### On the density of states near the Fermi level and work function of films with (11-20) faces that contain yttrium

Calculations with PBE in VASP yield the density of states near the Fermi level and work function for 11 films with (11-20) faces that contain yttrium. These values make up the table.

| crystal | crystal structure | film | DOS within 0.2 eV of the Fermi level (states/eV per atom) | work function (eV) |
|---|---|---|---|---|
| LuYC(11-20) | – | 7 Å, Lu at the surface | 0.8 | 2.9 |
| Y2C(11-20) | – | 7 Å, Y at the surface | 0.9 | 2.8 |
| LaYSb2(11-20) | R-3m | 6.8 Å | 0.5 | 3.7 |
| Y2ClF(11-20) | R3m | 3.7 Å | 1.0 | 3.1 |
| CaYSi4(11-20) | – | 8 Å, Y at the surface | 0.5 | 4.3 |
| CaYAl4Si4(11-20) | – | 8 Å, Y at the surface | 0.5 | 3.9 |
| NdY(11-20) | R-3m | 3.6 Å | 3.5 | 2.8 |
| YGa2(11-20) | P6/mmm | 8.5 Å | 0.8 | 4.3 |
| LaY(11-20) | R3m | 3.7 Å | 2.7 | 2.7 |
| YAuGe(11-20) | P6_3mc | 6.7 Å | 0.6 | 4.2 |
| LiYGa4(11-20) | P-6m2 | 6.5 Å | 0.6 | 4.2 |

As a rule, a higher density of states near the Fermi level goes with a smaller work function, though the rule need not hold for every pair. One exception is YGa2(11-20). Its density of states near the Fermi level of 0.8 states/eV per atom exceeds the 0.5 states/eV per atom of LaYSb2(11-20), but its work function (4.3 eV) is larger than that of LaYSb2(11-20) (3.7 eV).